# Calculated lattice parameter a and band gap for crystals of space group I-4m2 that contain carbon

Each row of the table is one of 12 crystals of space group I-4m2 that contain carbon. The columns hold lattice parameter a and band gap, and these were computed in CP2K with LDA.

```
crystal   a (Å)  band gap (eV)
Ge5C     3.6862           0.00
Si2CO2   2.9196           2.63
Si5C     3.5380           0.00
Si4GeC5  3.0821           1.41
Si4C     3.4752           0.00
Ti2CO2   3.2408           0.70
Si2PbC3  3.2322           1.15
Si2SnC3  3.1985           1.16
Si9C     3.6515           0.00
Si3GeC2  3.2312           0.00
Ti4CN    4.1248           0.00
Si2C3    2.9405           1.12
```

Ti4CN has the largest lattice parameter a in the table, 4.1248 Å. At the other end, Si2CO2 has the smallest lattice parameter a, 2.9196 Å. Sorting the rows by band gap reveals a pattern. Crystals whose band gap is larger tend to have a lattice parameter a that is smaller, though not in every case. Ti2CO2 and Si3GeC2 go against this tendency. Ti2CO2 has the larger band gap of the two (0.70 eV and 0.00 eV), but its lattice parameter a of 3.2408 Å is larger than that of Si3GeC2, which is 3.2312 Å. A further exception comes from Si2SnC3 and Si2C3. Here Si2SnC3 has a larger band gap of 1.16 eV, while Si2C3 has 1.12 eV. Even so, the lattice parameter a of Si2SnC3 is larger: 3.1985 Å against 2.9405 Å.